In this experiment 12 indium-doped crystals were calculated with GFN1-xTB in tblite 0.8.0, and their distance to the site's neighbours and change in volume per atom are set out below.

```
crystal   crystal structure                                                                defect  mean distance to neighbours (Å)  change in volume (%)
PtSe2             CdI2 type  In-doped, +2.4% biaxial strain in the (0001) plane, cell of 27 atoms                            2.880                   3.5
Pd                      fcc                                            In-doped, cell of 27 atoms                            2.838                   0.1
Si2Sn                    Cm                                            In-doped, cell of 36 atoms                            2.718                  −0.6
Si5GeSn2                 Pm                                            In-doped, cell of 32 atoms                            2.712                  −0.1
SiGe2Sn               P-4m2                                            In-doped, cell of 32 atoms                            2.685                  −0.5
Ge                 P6_3/mmc    In-doped, −2% biaxial strain in the (0001) plane, cell of 36 atoms                            2.682                   0.2
Si9Sn5                  R3m                                            In-doped, cell of 42 atoms                            2.676                  −0.9
Ge5Sn                  P3m1                                            In-doped, cell of 24 atoms                            2.673                  −1.4
Si3Sn                 P-4m2                                            In-doped, cell of 32 atoms                            2.670                  −0.5
SiGeSn2                 R3m                                            In-doped, cell of 28 atoms                            2.660                  −0.6
AlGaAsP                 R3m                                            In-doped, cell of 28 atoms                            2.653                   1.3
SiC                    Imm2                                            In-doped, cell of 30 atoms                            2.498                   1.5
```

The largest change in volume per atom belongs to In-doped PtSe2 (3.5 %) and the smallest to In-doped Ge5Sn (−1.4 %). Ordering the crystals by distance to the site's neighbours does not bring the change in volume per atom into any recognisable order. A mean change in volume per atom of −0.7 % is found for the 7 crystals that contain tin, and of 1.3 % for the rest.